Calculated density and volume per atom of crystals of space group Fd-3m

The following values of density and volume per atom were obtained from PBE calculations in the unnamed code for 7 crystals of space group Fd-3m. The column of mean atomic mass requires no calculation, as it is determined by the formula.

| crystal | density (g/cm³) | volume per atom (Å³) | mean atomic mass (u) |
|---|---|---|---|
| Ta | 15.9 | 18.87 | 180.9 |
| PtGe | 13.3 | 16.72 | 133.9 |
| BeBi | 7.9 | 22.77 | 109.0 |
| Ga3O4 | 5.7 | 11.36 | 39.0 |
| RbIn | 4.4 | 37.54 | 100.1 |
| InSb2As3 | 4.4 | 36.52 | 97.2 |
| CsV | 3.9 | 39.21 | 91.9 |

The largest volume per atom in the table belongs to CsV, at 39.21 Å³, and the smallest to Ga3O4, at 11.36 Å³. The table shows a tendency for the density to be lower in crystals whose volume per atom is larger. An exception is found in Ta and Ga3O4: although the volume per atom of Ta is larger (18.87 Å³ against 11.36 Å³), its density is higher than that of Ga3O4 (15.9 g/cm³ against 5.7 g/cm³). The larger volume per atom of Ta would by itself lower its density. Its mean atomic mass, however, is 180.9 u, against 39.0 u for Ga3O4, and this is what makes Ta the denser of the two.